Below are the formation energy, volume per atom and maximum atomic spin moment of 12 crystals that contain lithium. They come from PBE+U calculations in VASP.

```
crystal       structure  formation energy (eV/atom)  volume per atom (Å³)  max. spin moment of an atom (μB)
NaLi3V4O12           C2                       −2.42                 16.94                               0.0
Li4V3Zn3O12        F222                       −2.14                 10.45                               1.0
Li2TaNi3O8         R-3m                       −1.85                 10.60                               1.4
NaLiV4O8            P-1                       −2.45                 11.39                               1.9
Li4CoAg2O4     P4_2/nmc                       −1.39                 12.28                               2.7
Li4Cr3Ni3O12       F222                       −1.75                  9.46                               2.7
Li2Cr2Al2O7       P-31c                       −2.31                 13.55                               2.8
LiCrGe2O6          C2/c                       −2.23                 11.64                               2.9
Li3MnF7             R3m                       −2.90                 13.14                               3.0
Li3Mn6O13          C2/m                       −1.81                 11.21                               3.4
LiMg6FeO8        P4/mmm                       −2.77                  9.44                               4.3
Li2GdCu9         P4/mbm                       −0.11                 14.31                               6.9
```

The largest volume per atom in the table belongs to NaLi3V4O12 (16.94 Å³). The smallest volume per atom belongs to LiMg6FeO8 (9.44 Å³). In this table, volume per atom and maximum atomic spin moment show no clear relation.

Whether every crystal here can be made is not settled by these calculations. Some are hypothetical.